# The mean nearest-neighbour distance and surface energy of films with (010) faces

The mean nearest-neighbour distance and surface energy of 11 films with (010) faces were computed with PET-OMAD-S. UPET was used for all runs, and the table shows the results.

```
crystal           crystal structure    film  mean nearest-neighbour distance (Å)  surface energy (J/m²)
WMoSi4(010)                    Cmmm   7.8 Å                                 2.54                   2.46
FeSbS(010)                   P2_1/c   8.8 Å                                 2.25                   1.01
WMo4(010)                      Fmmm   4.4 Å                                 2.57                   2.98
Ta2O5(010)                     Pmmn   6.5 Å                                 1.93                   0.78
TiTaSi4(010)                   Amm2   7.1 Å                                 2.47                   2.01
Ge3Sn2Te4Se(010)                 Cm   8.5 Å                                 2.76                   0.29
Zr2HfTiN2(010)                 Amm2  11.5 Å                                 2.15                   2.12
Cd2SnO4(010)                   Pbam  14.9 Å                                 2.11                   0.93
NbSb2(010)                     C2/m   5.4 Å                                 2.77                   1.31
RhSi(010)                    P2_1/c   9.2 Å                                 2.36                   1.91
ZrTiW2C4(010)                  C2/m   4.7 Å                                 2.10                   3.28
```

Across these crystals, the surface energy says little about the mean nearest-neighbour distance. The mean nearest-neighbour distance is largest for NbSb2(010) (2.77 Å) and smallest for Ta2O5(010) (1.93 Å).